Listed below are surface energy and mean nearest-neighbour distance of 16 films that contain gallium. Every value was calculated with PET-OMAD-S using UPET.

```
crystal,crystal structure,film,surface energy (J/m²),mean nearest-neighbour distance (Å)
Ga2SiGeO7(010),Cm,4.1 Å,1.7,1.7688
AlGaO3(001),C2/m,11.0 Å,2.1,1.8436
Ga2InP3(010),Imm2,5.9 Å,0.9,2.3689
Ga3SbP2(11-20),P3m1,7.9 Å,0.6,2.3862
GaAlAs2(11-20),R3m,10.0 Å,0.7,2.4390
LiGaS2(10-10),P-3m1,15.3 Å,0.5,2.4508
Ga2SbAs(11-20),P3m1,8.3 Å,0.5,2.4827
GaAlP2(001),Pmmn,21.6 Å,0.8,2.4834
Ga3In2SbAs4(11-20),R3m,6.3 Å,0.5,2.5008
AlGa2Sb2As(11-20),P3m1,4.2 Å,0.5,2.5132
Li2GaPTe(110),P4/mmm,5.1 Å,0.4,2.5289
GaMoSi(0001),P3_212,8.8 Å,2.2,2.5351
Ga3Pt2(0001),P-3m1,15.8 Å,1.1,2.5491
Al2Ga3Sb5(100),Imm2,6.5 Å,0.6,2.6441
SrGa4(100),I4/mmm,8.8 Å,0.7,2.7231
AlGa(100),C2/m,4.7 Å,0.7,2.8372
```

Looking at the mean nearest-neighbour distance alone, the range runs from 1.7688 Å for Ga2SiGeO7(010) to 2.8372 Å for AlGa(100). The surface energy does not follow the mean nearest-neighbour distance in any clear way across these crystals. A clear contrast appears between GaMoSi(0001) and Ga3Pt2(0001): nearly equal in mean nearest-neighbour distance (2.5351 Å, 2.5491 Å), they differ in surface energy (2.2 J/m², 1.1 J/m²).